Poisson's ratio and degree of spin polarisation near the Fermi level of crystals that contain tin

Calculations with r2SCAN in VASP 6.6.1 give the Poisson's ratio and degree of spin polarisation near the Fermi level of the 8 crystals that contain tin shown in the table.

```
crystal   structure  Poisson's ratio  degree of spin polarisation (%)
ZrCo2Sn     Heusler             0.27                             95.6
FeRu2Sn     Heusler             0.30                             14.1
Mn3Sn    Cu3Au type             0.22                             65.4
V6AlSn         Pm-3             0.36                             41.5
MnRu2Sn     Heusler             0.28                             83.9
TiCo2Sn     Heusler             0.27                             98.9
CoSn      CsCl type             0.44                             40.5
MnPd2Sn     Heusler             0.39                              9.3
```

- A higher degree of spin polarisation near the Fermi level mostly goes with a lower Poisson's ratio in this table.
- The trend does not hold for every pair. ZrCo2Sn has the higher degree of spin polarisation near the Fermi level (95.6 % against 65.4 %), yet its Poisson's ratio is higher than that of Mn3Sn (0.27 against 0.22).
- Of the crystals in the table, 3 contain cobalt. Their mean degree of spin polarisation near the Fermi level is 78.3 %, against 42.8 % for the others.
- The degree of spin polarisation near the Fermi level ranges from 9.3 % for MnPd2Sn to 98.9 % for TiCo2Sn.